### Calculated density of states near the Fermi level and work function of films that contain titanium

The table lists the density of states near the Fermi level and work function of 15 films that contain titanium, all calculated with LDA in CP2K. Structures used here come from an earlier relaxation with PBE.

| crystal | crystal structure | film | DOS within 0.2 eV of the Fermi level (states/eV per atom) | work function (eV) |
|---|---|---|---|---|
| TiVSi4(110) | F222 | 6.1 Å | 0.85 | 4.49 |
| ZrTiSi4(110) | F222 | 8.6 Å | 0.65 | 4.20 |
| TiMoSi2Ge2(110) | F222 | 6.3 Å | 0.66 | 4.46 |
| TiV4Si3(101) | I4/mcm | 4.2 Å | 0.98 | 4.55 |
| TiH2(111) | fluorite | 10.2 Å | 0.78 | 4.64 |
| TiCu(110) | P4/nmm | 8.8 Å | 0.86 | 4.54 |
| Zr3TiN2(010) | Amm2 | 3.8 Å | 0.89 | 3.82 |
| Ti2O(10-10) | CdI2 type | 15.5 Å | 0.94 | 3.38 |
| ZrTiGe2(11-20) | P-6m2 | 4.0 Å | 1.08 | 4.29 |
| TiMo5(101) | P4/mmm | 6.0 Å | 1.14 | 4.21 |
| TiAl6Mo(010) | C2/m | 3.8 Å | 1.14 | 4.33 |
| TiAl(110) | P4/mmm | 12.0 Å | 0.95 | 4.16 |
| TiSi(100) | Pnma | 13.1 Å | 0.54 | 3.15 |
| Ti2MoSi6(001) | C222 | 13.0 Å | 0.61 | 4.01 |
| ZrTiSi2(100) | Pmn2_1 | 3.7 Å | 0.76 | 4.28 |

Of all entries, TiH2(111) shows the largest work function and TiSi(100) the smallest, with 4.64 eV and 3.15 eV respectively. For these crystals, knowing the density of states near the Fermi level says little about the work function. With a density of states near the Fermi level of 0.94 states/eV per atom for Ti2O(10-10) and 0.95 states/eV per atom for TiAl(110), the two are almost alike in this respect, while their work functions of 3.38 eV and 4.16 eV differ clearly.